**Crystals that contain arsenic compared by transverse speed of sound, density and estimated Vickers hardness**

For 13 crystals that contain arsenic, transverse speed of sound, density and estimated Vickers hardness were calculated with PET-OMAD-S, using UPET 0.3.1. The results are collected below.

| crystal | structure | transverse speed of sound (km/s) | density (g/cm³) | estimated Vickers hardness (GPa) |
|---|---|---|---|---|
| B4Sb2AsP | Cm | 4.081 | 5.449 | 13.70 |
| AlBAs2 | P-4m2 | 3.488 | 4.317 | 7.88 |
| Al3BAs2P2 | P3m1 | 3.675 | 3.255 | 6.64 |
| Al3GaAs2P2 | Pm | 3.360 | 3.488 | 5.95 |
| Ga5InAs3P3 | Cm | 2.752 | 4.859 | 5.56 |
| Al3Ga2InAs3P3 | P1 | 2.992 | 4.043 | 5.47 |
| Al5Sb3As2 | Imm2 | 2.764 | 4.079 | 4.71 |
| Al2In2As3P | Pmm2 | 2.555 | 4.533 | 4.47 |
| In4As3P | P-43m | 2.232 | 5.393 | 4.05 |
| AlIn3As4 | P3m1 | 2.245 | 5.186 | 3.95 |
| In4As3P | Pm | 2.179 | 5.394 | 3.87 |
| GaIn4As5 | I-4m2 | 2.148 | 5.531 | 3.85 |
| GaInSbAs | P3m1 | 1.957 | 5.547 | 3.22 |

At 5.547 g/cm³, the density of GaInSbAs is the highest in the table. At 3.255 g/cm³, that of Al3BAs2P2 is the lowest. For most crystals, the higher the density, the lower the transverse speed of sound. The trend does not always hold. B4Sb2AsP has a higher density than Al5Sb3As2 (5.449 g/cm³ against 4.079 g/cm³), yet its transverse speed of sound is higher: 4.081 km/s compared with 2.764 km/s. With densities of 5.449 g/cm³ and 5.531 g/cm³, B4Sb2AsP and GaIn4As5 are close in density. Their transverse speeds of sound, 4.081 km/s and 2.148 km/s, differ clearly. The 7 crystals that contain aluminium have a mean density of 4.129 g/cm³, the others one of 5.362 g/cm³.